Maximum atomic spin moment and density of states near the Fermi level in crystals of space group Pmm2, calculated values

The table lists the maximum atomic spin moment and density of states near the Fermi level of 10 crystals of space group Pmm2, calculated with PBE in Quantum ESPRESSO 7.5. Before these calculations, the structures had been relaxed with PBEsol. Unlike the other columns, the mean atomic mass follows directly from the formula.

| crystal | max. spin moment of an atom (μB) | mean atomic mass (u) | DOS within 0.2 eV of the Fermi level (states/eV per atom) |
|---|---|---|---|
| MnFe2Ni2Pt3 | 3.27 | 108.66 | 0.898 |
| Fe2Ni2PdPt3 | 3.16 | 115.09 | 0.848 |
| Fe2CoNi2Pt3 | 3.06 | 109.16 | 0.662 |
| FeNi6Pt | 2.90 | 75.39 | 1.241 |
| FeCo2Ni4Au | 2.72 | 75.68 | 1.002 |
| FeCo2Ni4Cu | 2.69 | 59.00 | 0.912 |
| FeNi | 2.68 | 57.27 | 0.823 |
| Mn2Co3Ni3 | 2.39 | 57.84 | 1.464 |
| Co3Cu3Sn2 | 1.14 | 75.61 | 0.923 |
| V2AuBiO6 | 0.49 | 60.38 | 0.379 |

Of the crystals listed, MnFe2Ni2Pt3 has the largest maximum atomic spin moment, at 3.27 μB, and V2AuBiO6 the smallest, at 0.49 μB. Crystals with a larger maximum atomic spin moment tend to have a higher mean atomic mass, though not in every case. One exception is FeCo2Ni4Cu. It has a larger maximum atomic spin moment than Co3Cu3Sn2, 2.69 μB against 1.14 μB, but a lower mean atomic mass, 59.00 u against 75.61 u. For the 7 crystals that contain iron, the mean maximum atomic spin moment comes to 2.93 μB. For the others it comes to 1.34 μB.

Such calculations leave open whether all of these crystals can be made. Several are known only on paper.